Listed are 13 point defects in crystals that contain boron with their maximum shift of a host atom, density of states near the Fermi level, defect formation energy and outward shift of the neighbours, as calculated with PBE in GPAW.

| crystal | crystal structure | defect | max. shift of a host atom (Å) | DOS within 0.4 eV of the Fermi level (states/eV per atom) | defect formation energy (eV) | mean outward shift of neighbours (Å) |
|---|---|---|---|---|---|---|
| YB4 | P4/mbm | Y vacancy, cell of 39 atoms | 0.08 | 0.14 | 4.49 | 0.002 |
| ScTaB4 | Pmmm | Sc vacancy, −1.5% biaxial strain in the (001) plane, cell of 23 atoms | 0.03 | 0.17 | 4.48 | -0.018 |
| ScNbB2 | Pmc2_1 | Sc vacancy, cell of 31 atoms | 0.09 | 0.55 | 4.46 | 0.026 |
| ZrB2 | P6/mmm | B vacancy, cell of 23 atoms | 0.07 | 0.27 | 3.78 | 0.073 |
| WB2 | P6_3/mmc | B vacancy (site 1 of 3), cell of 47 atoms | 0.06 | 0.31 | 2.54 | 0.011 |
| AlInB2P4 | R3m | Al vacancy, cell of 31 atoms | 0.35 | 0.21 | 2.46 | -0.268 |
| HfB2 | P6/mmm | Hf vacancy, cell of 23 atoms | 0.02 | 0.17 | 2.31 | -0.007 |
| LaAl2Ru2B | P4/mmm | B vacancy, cell of 23 atoms | 0.11 | 0.57 | 1.76 | 0.079 |
| LaB4C2 | Amm2 | La vacancy, cell of 27 atoms | 0.09 | 0.06 | 1.23 | -0.016 |
| LiGeB4 | Pmmm | B vacancy (site 1 of 2), cell of 23 atoms | 0.48 | 0.20 | 1.17 | 0.276 |
| ScRh3B | Pm-3m | Sc-on-Rh antisite, cell of 40 atoms | 0.16 | 0.41 | 0.39 | 0.133 |
| B2TeS2 | – | B-on-Te antisite, sheet, cell of 35 atoms | 1.15 | 0.28 | -0.94 | -0.866 |
| GaBBi2 | P3m1 | B vacancy, cell of 35 atoms | 0.54 | 0.23 | -2.39 | -0.128 |

Crystals with a higher defect formation energy mostly have a smaller maximum shift of a host atom. The Y vacancy in YB4 departs from this. Its defect formation energy is higher than that of the Hf vacancy in HfB2 (4.49 eV against 2.31 eV), yet its maximum shift of a host atom is larger (0.08 Å against 0.02 Å). The defect formation energy is higher for the Al vacancy in AlInB2P4 (2.46 eV) than for the La vacancy in LaB4C2 (1.23 eV), but the maximum shift of a host atom is larger for the Al vacancy in AlInB2P4 (0.35 Å) than for the La vacancy in LaB4C2 (0.09 Å), so this pair is another exception. The maximum shift of a host atom is largest for the B-on-Te antisite in B2TeS2, at 1.15 Å, and smallest for the Hf vacancy in HfB2, at 0.02 Å.

The defects carry no charge, and atoms added or removed are taken from or given to the pure elements.